Calculated band gap, refractive index and static permittivity of crystals that contain sulfur

Listed here are the band gap, refractive index and static permittivity of 6 crystals that contain sulfur, as obtained from PBEsol calculations run in the unnamed plane-wave code.

```
crystal,band gap (eV),long-wavelength refractive index,static relative permittivity
Al2GaCu3S6 (C2/m),0.937,2.776,11
LiHS (Ama2),3.231,1.810,5
Lu4SO5 (C2),3.434,2.197,18
Mg8Se3S5 (P3m1),2.575,2.097,7
BeCd3S4 (I-42m),1.631,2.482,10
NaYSeS (Cm),1.903,2.407,14
```

Of the crystals in the table, Lu4SO5 has the largest band gap (3.434 eV) and Al2GaCu3S6 the smallest (0.937 eV). There is a tendency for the refractive index to be lower when the band gap is larger. The tendency does not hold for Lu4SO5 and LiHS. With 3.434 eV against 3.231 eV, Lu4SO5 has the larger band gap, but with 2.197 against 1.810, its refractive index is higher.